## Computed values of lattice parameter b and lattice parameter a for crystals of space group Pna2_1 that contain oxygen

Listed below are the lattice parameter b and lattice parameter a of 6 crystals of space group Pna2_1 that contain oxygen. None of the values is taken from experiment: each was calculated with PET-OMat-S, with UPET used for the runs.

<table>
<tr><th>crystal</th><th>b (Å)</th><th>a (Å)</th></tr>
<tr><td>SiO2</td><td>7.13</td><td>5.14</td></tr>
<tr><td>Al2O3</td><td>8.40</td><td>4.89</td></tr>
<tr><td>GaCuO2</td><td>6.59</td><td>5.47</td></tr>
<tr><td>NaAlO2</td><td>7.04</td><td>5.47</td></tr>
<tr><td>LiGaO2</td><td>6.44</td><td>5.46</td></tr>
<tr><td>CdTiO3</td><td>5.36</td><td>5.49</td></tr>
</table>

On the whole, a larger lattice parameter a is accompanied by a smaller lattice parameter b, though some exceptions occur. Exceptions do occur. For NaAlO2, a lattice parameter a of 5.47 Å is found together with a lattice parameter b of 7.04 Å, and for LiGaO2, a lattice parameter a of 5.46 Å together with a lattice parameter b of 6.44 Å. Thus NaAlO2 has the larger lattice parameter a, but its lattice parameter b is larger.